In this example, 8 crystals of two elements are compared. Their densities of states near the Fermi level were calculated with rVV10, using VASP 6.6.1. The crystal structures used here had been relaxed beforehand with a different method, PBE. The column of mean atomic mass was not produced by the calculations. It is simply worked out from the formula.

| crystal | structure | DOS within 0.2 eV of the Fermi level (states/eV per atom) | mean atomic mass (u) |
|---|---|---|---|
| MoC | NiAs type | 0.39 | 54.0 |
| IrO2 | rutile | 0.51 | 74.7 |
| ScHf3 | P6_3/mmc | 0.74 | 145.1 |
| MnP | Pnma | 0.55 | 43.0 |
| IrRu | WC type | 0.96 | 146.6 |
| NbMo2 | CdI2 type | 0.55 | 94.9 |
| MoB2 | P6/mmm | 0.50 | 39.2 |
| TiSi2 | Cmcm | 0.27 | 34.7 |

- As a rule, crystals with a higher mean atomic mass are seen to have a higher density of states near the Fermi level as well, although there are exceptions.
- Not all crystals follow the trend, as IrO2 and MnP show. The mean atomic mass is higher for IrO2 (74.7 u versus 43.0 u), but the density of states near the Fermi level of IrO2, 0.51 states/eV per atom, is lower than that of MnP, 0.55 states/eV per atom.
- The lowest density of states near the Fermi level in this set, 0.27 states/eV per atom, belongs to TiSi2, and the highest density of states near the Fermi level, 0.96 states/eV per atom, belongs to IrRu.